Crystals with the bcc structure: volume per atom and density

Below you find the volume per atom and density of 10 crystals with the bcc structure. None of these values were measured. They were calculated with revPBE in the unnamed code.

| crystal | volume per atom (Å³) | density (g/cm³) |
|---|---|---|
| Cr | 11.73 | 7.4 |
| Os | 14.91 | 21.2 |
| Ir | 15.20 | 21.0 |
| Re | 15.21 | 20.3 |
| Pt | 16.05 | 20.2 |
| Al | 17.20 | 2.6 |
| Li | 21.11 | 0.5 |
| Mg | 23.55 | 1.7 |
| Ba | 67.11 | 3.4 |
| K | 79.67 | 0.8 |

- The density is highest for Os. Its value is 21.2 g/cm³. The density is lowest for Li. Its value is 0.5 g/cm³.
- A pattern appears when we sort by volume per atom. As the volume per atom becomes larger, the density mostly becomes lower. Some crystals may break the pattern.
- Here is one exception. The volume per atom of Ir is 15.20 Å³, and that of Cr is 11.73 Å³. So Ir has the larger volume per atom. But the density of Ir is higher: 21.0 g/cm³, compared with 7.4 g/cm³ for Cr.
- The atoms of Ir have a mean mass of 192 u. For Cr, the mean mass is 52 u. This difference makes Ir the denser crystal. It does so even though Ir has the larger volume per atom. Density is simply mean atomic mass divided by volume per atom.